The table below lists formation energy, minimum direct gap, effective hole mass and effective electron mass for 10 crystals of three elements, all calculated with PBE in GPAW.

```
crystal            formation energy (eV/atom)  minimum direct gap (eV)  hole mass (mₑ)  electron mass (mₑ)
MgSiO3 (Ibam)                         -2.7185                     4.78             2.2                0.49
K2Sn2O3 (R-3m)                        -1.4396                     1.23             0.2                0.31
Na2Sn2O3 (R-3m)                       -1.3465                     1.54             0.2                0.31
Hf3TiS8 (P-4m2)                       -1.2146                     0.37             0.3                0.20
Na4SnS4 (P-42_1c)                     -0.9847                     2.07             1.1                0.32
Na2HCl (P4/mbm)                       -0.8685                     3.35             1.1                0.46
Zn5SnS6 (P3m1)                        -0.6934                     0.95             0.6                0.92
NbAlC2 (P6_3mc)                        0.0371                     1.18             0.7                0.51
Si14GeSn (Amm2)                        0.0407                     0.63             0.2                0.28
TaGaC2 (P6_3mc)                        0.2806                     1.14             3.1                0.62
```

- By and large, the effective electron mass is larger for crystals whose effective hole mass is larger.
- An exception shows up with MgSiO3, whose effective hole mass of 2.2 mₑ is larger than that of Zn5SnS6 (0.6 mₑ). Its effective electron mass, 0.49 mₑ, is nonetheless smaller than the 0.92 mₑ of Zn5SnS6.
- There is also a mismatch between Hf3TiS8 and K2Sn2O3. With 0.3 mₑ, Hf3TiS8 has a larger effective hole mass than K2Sn2O3 at 0.2 mₑ, and still the effective electron mass of Hf3TiS8, 0.20 mₑ, is smaller than the 0.31 mₑ found for K2Sn2O3.
- Of all entries, Zn5SnS6 shows the largest effective electron mass, 0.92 mₑ, and Hf3TiS8 the smallest, 0.20 mₑ.